## Crystals that contain tantalum: volume per atom and density

Here are the volume per atom and density for 20 crystals that contain tantalum. All values were calculated with MACE-MPA-0, using MACE 0.3.16.

```
crystal     structure  volume per atom (Å³)  density (g/cm³)
TiTa2NbC4        P2/m                 10.99           10.403
Ta3W2C5          R-3m                 10.89           14.804
Ta3Nb3Al4        Amm2                 17.10            9.028
TaNbN2          P-3m1                 10.90           11.492
TaNb2Ge6         C222                 16.27            9.100
Ta5NbSb2        P-4m2                 18.55           13.887
TaCo3            R-3m                 12.19           12.186
TaW2MoP4        P-6m2                 14.48           11.012
TaNb6N7         P-6m2                 10.91            9.092
TaAlSiC           R3m                 13.27            7.760
HfTa3Si4         Pmma                 16.03           10.794
Sr3Ta2O8         R-3m                 16.47            5.836
TaVH               Cm                 11.46           11.245
Ta5Nb           P-3m1                 18.29           15.098
TaSnC2          P-4m2                 15.65            8.588
HfTaSi2Ge2         C2                 16.05            9.673
TaAl5Rh4       P4/mmm                 14.13            8.547
TaMo3           Pm-3n                 16.56           11.755
TiTa6SiC4       P-6m2                 13.19           12.695
Ta2CoRu        P4/mmm                 15.16           14.294
```

Comparing the volume per atom with the density, there is no clear relation between them for this set of crystals. To get the density, divide the mean atomic mass by the volume per atom. If the mass is in u and the volume in Å³, a factor of 1.6605 converts the result to g/cm³. The volume per atom ranges from 10.89 Å³ for Ta3W2C5 to 18.55 Å³ for Ta5NbSb2.